Listed below are 13 crystals of space group P-62m with their lattice parameter c and mean nearest-neighbour distance, as obtained from LDA calculations in the unnamed plane-wave code. Mean atomic masses are taken from the formulas, not from the calculations.

| crystal | c (Å) | mean atomic mass (u) | mean nearest-neighbour distance (Å) |
|---|---|---|---|
| TaN | 2.8764 | 97 | 2.06 |
| NbN | 2.8717 | 53 | 2.06 |
| CoPdSi | 3.5776 | 64 | 2.30 |
| NiPdSi | 3.4254 | 64 | 2.33 |
| PdIrSi | 3.6648 | 109 | 2.39 |
| TaP | 3.1936 | 106 | 2.40 |
| PdPtSi | 3.5548 | 110 | 2.42 |
| CoP6Te2 | 3.0518 | 56 | 2.45 |
| NbMnGe | 3.5055 | 73 | 2.46 |
| CoAs6Te2 | 3.6564 | 85 | 2.61 |
| CoSb6S2 | 3.7303 | 95 | 2.80 |
| CoSb6Se2 | 3.7698 | 105 | 2.83 |
| CoSb6Te2 | 3.8880 | 116 | 2.86 |

- Where the lattice parameter c is larger, the mean nearest-neighbour distance is mostly larger as well.
- Against the trend, CoPdSi, although its lattice parameter c (3.5776 Å) is larger than that of CoP6Te2 (3.0518 Å), has a mean nearest-neighbour distance of 2.30 Å, which is smaller than the 2.45 Å of CoP6Te2.
- Likewise, PdIrSi has a larger lattice parameter c than NbMnGe (3.6648 Å and 3.5055 Å), but a smaller mean nearest-neighbour distance (2.39 Å and 2.46 Å).
- Going down the group, the mean nearest-neighbour distance grows steadily: CoP6Te2 2.45 Å, CoAs6Te2 2.61 Å, CoSb6Te2 2.86 Å.